For each of 10 crystals that contain hafnium, the table gives the formation energy and Fermi velocity as calculated with HSE06 in the unnamed plane-wave code.

| crystal | formation energy (eV/atom) | mean Fermi velocity (×10⁵ m/s) |
|---|---|---|
| HfCuN2 (P3m1) | -0.5027 | 3.34 |
| Hf2N (CdI2 type) | -1.2934 | 4.14 |
| HfMo2N (Cmmm) | -0.4177 | 4.49 |
| HfTi2N (Cmmm) | -1.0954 | 4.95 |
| Hf2AlN (R-3m) | -1.0604 | 6.28 |
| Hf2AlC (R-3m) | -0.7550 | 7.54 |
| HfTiN2 (R-3m) | -1.7654 | 7.76 |
| LaHfN2 (R-3m) | -1.6405 | 8.52 |
| HfTaCN (R3m) | -1.1981 | 8.82 |
| ZrHfN2 (R-3m) | -1.8143 | 9.55 |

The formation energy is highest for HfMo2N and lowest for ZrHfN2, at -0.4177 eV/atom and -1.8143 eV/atom respectively. The table shows a broad inverse relation between formation energy and Fermi velocity: a higher formation energy usually accompanies a lower Fermi velocity.

Counter to this, Hf2AlC combines a higher formation energy than Hf2N (-0.7550 eV/atom against -1.2934 eV/atom) with a higher Fermi velocity (7.54 ×10⁵ m/s against 4.14 ×10⁵ m/s). Another exception concerns HfTaCN and HfTiN2. Although HfTaCN has a higher formation energy than HfTiN2 (-1.1981 eV/atom against -1.7654 eV/atom), its Fermi velocity is higher: 8.82 ×10⁵ m/s against 7.76 ×10⁵ m/s.